The table below lists volume per atom and lattice parameter c for 14 crystals of space group P2_1/c that contain nitrogen, all calculated at the PBEsol level with VASP 6.6.1.

| crystal | volume per atom (Å³) | c (Å) |
|---|---|---|
| LiScI2N2 | 27.1 | 8.0217 |
| SrVN2 | 14.6 | 5.5761 |
| TaSeN | 14.3 | 5.6500 |
| LiCdN | 13.4 | 7.4010 |
| BeInN | 13.2 | 5.8721 |
| ZrNF | 12.5 | 5.3694 |
| ZnGeN2 | 11.9 | 5.4710 |
| TiMoN | 11.9 | 5.0598 |
| BeAgN | 11.5 | 5.5415 |
| LiZnN | 11.0 | 7.0685 |
| TaNO | 10.6 | 5.1779 |
| BeCuN | 10.0 | 5.5926 |
| Zn3N2O8 | 9.8 | 7.7675 |
| LiBeN | 8.4 | 5.7915 |

Here, volume per atom seems unrelated to lattice parameter c. At 27.1 Å³, the volume per atom of LiScI2N2 is the largest in the set, while LiBeN comes lowest with 8.4 Å³.